Listed here are 8 crystals that contain gallium with their effective hole mass and formation energy. These are calculated values, obtained with mBEEF in VASP, not measurements. The mean atomic mass is not a result of the calculations. It follows directly from the chemical formula.

```json
[
  {"crystal": "GdGaO3 (cubic perovskite)", "mean atomic mass (u)": 54.99, "hole mass (mₑ)": 0.735, "formation energy (eV/atom)": -2.69},
  {"crystal": "LiGaSe2 (I-42d)", "mean atomic mass (u)": 58.65, "hole mass (mₑ)": 0.539, "formation energy (eV/atom)": -1.02},
  {"crystal": "Al2GaSbP2 (Imm2)", "mean atomic mass (u)": 51.23, "hole mass (mₑ)": 0.253, "formation energy (eV/atom)": -0.48},
  {"crystal": "GaAg2BS4 (I-4)", "mean atomic mass (u)": 53.06, "hole mass (mₑ)": 0.915, "formation energy (eV/atom)": -0.45},
  {"crystal": "GaAg2BSe2S2 (C2)", "mean atomic mass (u)": 64.79, "hole mass (mₑ)": 0.838, "formation energy (eV/atom)": -0.36},
  {"crystal": "Ga2GeS (I-42d)", "mean atomic mass (u)": 61.03, "hole mass (mₑ)": 0.236, "formation energy (eV/atom)": -0.31},
  {"crystal": "GaAg2BSe4 (I-4)", "mean atomic mass (u)": 76.52, "hole mass (mₑ)": 0.780, "formation energy (eV/atom)": -0.29},
  {"crystal": "Ga2GeSe (I-42d)", "mean atomic mass (u)": 72.76, "hole mass (mₑ)": 0.158, "formation energy (eV/atom)": -0.28}
]
```

Among these crystals the formation energy is highest for Ga2GeSe and lowest for GdGaO3, with values of -0.28 eV/atom and -2.69 eV/atom. The formation energy and the mean atomic mass tend to go together here. Where the formation energy is higher, the mean atomic mass is mostly higher as well. Compare Al2GaSbP2 with GdGaO3: the formation energy of Al2GaSbP2 is higher (-0.48 eV/atom against -2.69 eV/atom), while its mean atomic mass is lower (51.23 u against 54.99 u). This runs against the tendency.

Whether all of these crystals can be prepared is not something these calculations can answer. Some are known only from calculations.